Below are 17 films with (100) faces. For each, the surface energy, ionisation energy and mean nearest-neighbour distance were calculated with PBEsol, using GPAW.

| crystal | crystal structure | film | surface energy (J/m²) | ionisation energy (eV) | mean nearest-neighbour distance (Å) |
|---|---|---|---|---|---|
| YNbO4(100) | P2_1 | 10.2 Å | 1.030 | 6.82 | 1.98 |
| TeSe5(100) | C2 | 10.5 Å | 0.359 | 5.71 | 2.47 |
| GeO2(100) | P4_2/mnm | 4.4 Å | 1.065 | 8.60 | 1.83 |
| LiGaS2(100) | Pna2_1 | 16.4 Å | 0.550 | 6.06 | 2.29 |
| Al2In3As5(100) | Imm2 | 8.4 Å | 0.629 | 5.15 | 2.51 |
| CaHgF4(100) | Cmmm | 10.9 Å | 0.377 | 7.83 | 2.24 |
| Zn2SeS(100) | Pmn2_1 | 5.8 Å | 0.442 | 6.06 | 2.30 |
| HfTiO4(100) | Pmn2_1 | 5.8 Å | 0.421 | 7.60 | 1.84 |
| TaBiTe4(100) | Pmn2_1 | 5.8 Å | 0.400 | 4.79 | 2.74 |
| Sr2Li2TeC(100) | Pmn2_1 | 6.2 Å | 0.298 | 2.96 | 2.43 |
| TiSiO4(100) | Cmmm | 15.6 Å | 0.862 | 7.53 | 1.80 |
| In3AsN2(100) | Imm2 | 3.7 Å | 0.653 | 5.26 | 2.15 |
| LiBeAs(100) | P4/nmm | 14.9 Å | 0.692 | 4.16 | 2.39 |
| Cd2SeS(100) | Pmn2_1 | 6.3 Å | 0.412 | 5.74 | 2.50 |
| Al2GaAs3(100) | I-4m2 | 10.1 Å | 0.778 | 5.22 | 2.45 |
| Cs3I2Br(100) | Cmmm | 15.7 Å | 0.128 | 4.81 | 3.76 |
| SiGeO4(100) | P-42_1m | 8.6 Å | 1.176 | 8.45 | 1.78 |

Crystals with a higher ionisation energy tend to have a smaller mean nearest-neighbour distance. The rule is not strict. Not every pair follows this. Al2In3As5(100) has an ionisation energy of 5.15 eV, and Sr2Li2TeC(100) one of 2.96 eV. The mean nearest-neighbour distance of Al2In3As5(100) is larger, however, at 2.51 Å compared with 2.43 Å. Take TaBiTe4(100), with an ionisation energy of 4.79 eV, and Cs3I2Br(100), with 4.81 eV. The two are close. The mean nearest-neighbour distance, at 2.74 Å and 3.76 Å, is not.